Computed c-axis phonon-limited resistivity at 300 K and formation energy of crystals that contain molybdenum

For 12 crystals that contain molybdenum, the table gives the c-axis phonon-limited resistivity at 300 K and formation energy as calculated with r2SCAN. The calculations were run in the unnamed plane-wave code.

```
crystal           c-axis phonon-limited resistivity at 300 K (μΩ cm)  formation energy (eV/atom)
WMo (P4/nmm)                                                       6                     -0.0040
TiMo5 (P4/mmm)                                                     7                     -0.0911
TaMo (P4/nmm)                                                      7                     -0.1380
Mo2C (P-31m)                                                      50                     -0.1534
TiCuMo (P4/nmm)                                                   20                     -0.1705
Al2Ru3Mo3 (R32)                                                   43                     -0.2108
Al2WMo5 (P-4m2)                                                   25                     -0.2308
HfMoSi4 (P4/mmm)                                                  32                     -0.3781
VMoC (P3m1)                                                       10                     -0.3932
Mo3B2 (P4/mbm)                                                    28                     -0.4007
HfMoPC (P3m1)                                                    420                     -0.5325
Nb2Mo2CN3 (P3m1)                                                  88                     -0.7279
```

WMo has the highest formation energy in the table, -0.0040 eV/atom, and Nb2Mo2CN3 the lowest, -0.7279 eV/atom. Crystals with a higher c-axis phonon-limited resistivity at 300 K mostly have a lower formation energy. This does not hold for Mo2C and VMoC. Although Mo2C has a higher c-axis phonon-limited resistivity at 300 K, 50 μΩ cm against 10 μΩ cm, its formation energy of -0.1534 eV/atom is higher than the -0.3932 eV/atom of VMoC. The 4 crystals that contain carbon have a mean formation energy of -0.4517 eV/atom, the others one of -0.2030 eV/atom.